Each row is one of 10 single layers. The band gap and net spin moment per atom come from calculations with HSE03. The program was VASP 6.6.1. The calculations used structures already relaxed with a different method, PBEsol.

```json
[
  {"crystal": "CrPS4", "band gap (eV)": 1.93, "net moment per atom (μB)": 0.5},
  {"crystal": "MnPbI2Cl2", "band gap (eV)": 3.45, "net moment per atom (μB)": 0.8},
  {"crystal": "Mn2AsPS6", "band gap (eV)": 1.04, "net moment per atom (μB)": 0.4},
  {"crystal": "VWSe4", "band gap (eV)": 0.00, "net moment per atom (μB)": 0.2},
  {"crystal": "CrSbS3", "band gap (eV)": 0.00, "net moment per atom (μB)": 0.6},
  {"crystal": "MnCl2", "band gap (eV)": 4.24, "net moment per atom (μB)": 1.7},
  {"crystal": "Mn2AsPO6", "band gap (eV)": 3.02, "net moment per atom (μB)": 1.0},
  {"crystal": "CoCl2", "band gap (eV)": 3.56, "net moment per atom (μB)": 1.0},
  {"crystal": "MgNiBr3Cl", "band gap (eV)": 3.20, "net moment per atom (μB)": 0.3},
  {"crystal": "VTeSe", "band gap (eV)": 0.00, "net moment per atom (μB)": 0.3}
]
```

Compare the band gap with the net spin moment per atom. In most cases the crystal whose band gap is larger also has the larger net spin moment per atom. Compare MgNiBr3Cl and CrSbS3. MgNiBr3Cl has the larger band gap, 3.20 eV against 0.00 eV. But its net spin moment per atom, 0.3 μB, is smaller than the 0.6 μB of CrSbS3. The largest net spin moment per atom belongs to MnCl2, with 1.7 μB. The smallest net spin moment per atom belongs to VWSe4, with 0.2 μB. The mean net spin moment per atom is 1.0 μB for the 4 crystals that contain manganese, and 0.5 μB for the rest.